**Table: density and volume per atom for crystals of space group Imm2**

The table lists density and volume per atom for 16 crystals of space group Imm2, calculated with CHGNet 0.3.0 in the chgnet package. The calculations do not produce the mean atomic mass. The formula determines it.

```
crystal,density (g/cm³),mean atomic mass (u),volume per atom (Å³)
Mg3Te2Se,3.53,67.85,31.92
Al4GaAs2P3,3.20,42.04,21.79
Al2GaSb2As,4.44,73.69,27.53
Ge9Sn,5.12,77.24,25.05
Cd3Se2S,5.09,87.87,28.68
SiGeC14,4.09,16.80,6.81
TiVO4,3.87,27.13,11.66
Ti2Cr2CuAgS8,4.03,44.83,18.47
AlGa2SbP2,4.17,58.36,23.23
AlIn2SbP2,4.51,73.39,27.01
TiZn2Ni2SiO8,5.15,32.29,10.42
In3AsP2,4.85,80.22,27.49
CoNiIrSi6,6.44,53.15,13.71
AlGa2As3,4.57,65.20,23.69
Al2In3Sb3As2,4.92,91.35,30.82
In3SbP2,5.02,88.03,29.15
```

The volume per atom is largest for Mg3Te2Se, at 31.92 Å³, and smallest for SiGeC14, at 6.81 Å³. Sorting by mean atomic mass roughly sorts by volume per atom too: the higher the mean atomic mass, the larger the volume per atom, on the whole. Exceptions exist, among them In3AsP2 and Mg3Te2Se. The mean atomic mass of In3AsP2 is higher (80.22 u versus 67.85 u), while its volume per atom is smaller (27.49 Å³ versus 31.92 Å³). Crystals that contain silicon (3 in the table) average 10.31 Å³ in volume per atom, against 25.11 Å³ for the others.